This table summarises the volume per atom, bulk modulus and density of 14 crystals that contain sulfur. Each value comes from a Stillinger-Weber calculation run in LAMMPS 22 Jul 2025. Whether each of these crystals can be made is not something this type of calculation can establish, and some exist only on paper.

| crystal | structure | volume per atom (Å³) | bulk modulus (GPa) | density (g/cm³) |
|---|---|---|---|---|
| Zn7HgS8 | Pm | 20.466 | 81.91 | 4.6 |
| Zn6Te4SeS | P-4m2 | 25.981 | 71.46 | 5.4 |
| ZnCd3TeSeS2 | Pm | 26.247 | 60.66 | 5.3 |
| Zn4Te3S | Pmm2 | 26.130 | 73.14 | 5.4 |
| Zn3Te2S | C222 | 25.454 | 81.76 | 5.3 |
| Cd7HgSe2S6 | Cm | 25.564 | 59.67 | 5.4 |
| Cd6Te2Se3S | Cm | 29.143 | 50.08 | 5.7 |
| Zn3CdTe2SeS | Cm | 26.050 | 68.39 | 5.4 |
| Zn2HgSeS2 | Imm2 | 22.512 | 71.47 | 5.8 |
| Zn3SeS2 | Imm2 | 21.020 | 81.96 | 4.5 |
| ZnCd2HgSe3S | Pm | 25.737 | 59.07 | 6.1 |
| Zn3Hg2TeSe2S2 | Pm | 24.577 | 65.83 | 6.4 |
| ZnCd3Te2S2 | Pm | 27.855 | 57.42 | 5.4 |
| Cd4TeSeS2 | Pmm2 | 27.647 | 53.63 | 5.4 |

Zn3SeS2 tops the table for bulk modulus with 81.96 GPa, while Cd6Te2Se3S comes last with 50.08 GPa. As a rule, though not in every case, the bulk modulus is lower where the volume per atom is larger. Compare Zn4Te3S with Cd7HgSe2S6: the former has the larger volume per atom, at 26.130 Å³ against 25.564 Å³, but its bulk modulus of 73.14 GPa is higher than the 59.67 GPa of Cd7HgSe2S6. The comparison of Zn6Te4SeS with Zn3Hg2TeSe2S2 also runs counter to the trend. With 25.981 Å³, Zn6Te4SeS has the larger volume per atom (the value for Zn3Hg2TeSe2S2 is 24.577 Å³), but its bulk modulus of 71.46 GPa is higher than the 65.83 GPa obtained for Zn3Hg2TeSe2S2. The mean bulk modulus is 58.42 GPa among the 7 crystals that contain cadmium and 75.36 GPa among the rest. A near-identical volume per atom, 25.454 Å³ for Zn3Te2S and 25.564 Å³ for Cd7HgSe2S6, does not bring a similar bulk modulus. The values are 81.76 GPa and 59.67 GPa.